This entry covers 11 crystals that contain selenium. Their densities of states near the Fermi level were calculated with LDA, using VASP 6.6.1. The crystal structures had been relaxed with PBE+D3(BJ) before these calculations. Mean atomic masses are taken from the formulas.

```
crystal     structure  DOS within 0.2 eV of the Fermi level (states/eV per atom)  mean atomic mass (u)
Ga2TeSe            Cm                                                      0.022                  86.5
ZrHfTe2Se2         Pm                                                      0.235                 113.8
ZrTiSe4          P2/m                                                      0.237                  75.8
TiSeS          P2_1/m                                                      0.269                  53.0
TaPt2Se2S4      P-3m1                                                      0.338                  95.3
NbSnSeS3         P3m1                                                      0.386                  64.5
ReMoSe4            Cm                                                      0.409                  99.7
Ti3Te2Se4       P-3m1                                                      0.424                  79.4
NbVSe4          P-6m2                                                      0.762                  76.6
Nb2SeS3            Pm                                                      0.828                  60.2
YNbTe2Se2       P-6m2                                                      0.860                  99.2
```

In this set, the mean atomic mass does not follow the density of states near the Fermi level in any clear way. ZrHfTe2Se2 and ZrTiSe4 match closely in density of states near the Fermi level (0.235 states/eV per atom, 0.237 states/eV per atom). Their mean atomic mass values of 113.8 u and 75.8 u do not. The density of states near the Fermi level is highest for YNbTe2Se2, with 0.860 states/eV per atom. It is lowest for Ga2TeSe, with 0.022 states/eV per atom.